Here I collect 9 crystals that contain titanium and give their formation energy and Young's modulus, each calculated with PET-OMAD-S using UPET.

| crystal | formation energy (eV/atom) | Young's modulus (GPa) |
|---|---|---|
| TiTa4Ru5 (P4/mmm) | -0.40 | 204.5 |
| ScHfTi2Si4 (Pm) | -0.87 | 213.2 |
| HfTi2NbSi8 (Pm) | -0.63 | 227.5 |
| ZrTi2NbSi8 (Pm) | -0.65 | 228.2 |
| HfTi3Si8 (Pmm2) | -0.67 | 235.1 |
| Ti3Nb3Al2C4 (P3m1) | -0.75 | 285.5 |
| Hf3TiN4 (P4/mmm) | -1.93 | 386.5 |
| HfTi2CN2 (P3m1) | -1.63 | 409.2 |
| TiTaN2 (P-6m2) | -1.54 | 436.8 |

The highest formation energy in the table belongs to TiTa4Ru5, at -0.40 eV/atom, and the lowest to Hf3TiN4, at -1.93 eV/atom. As a tendency, the Young's modulus falls as the formation energy rises in this table. ZrTi2NbSi8 and ScHfTi2Si4 go against this: with -0.65 eV/atom against -0.87 eV/atom, ZrTi2NbSi8 has the higher formation energy, while its Young's modulus (228.2 GPa) is higher than that of ScHfTi2Si4 (213.2 GPa). The tendency is likewise broken by TiTaN2 and Hf3TiN4: the formation energy is higher for TiTaN2 (-1.54 eV/atom) than for Hf3TiN4 (-1.93 eV/atom), but the Young's modulus is higher for TiTaN2 (436.8 GPa) than for Hf3TiN4 (386.5 GPa). Of the crystals in the table, 3 contain nitrogen. Their mean formation energy is -1.70 eV/atom, while the others average -0.66 eV/atom.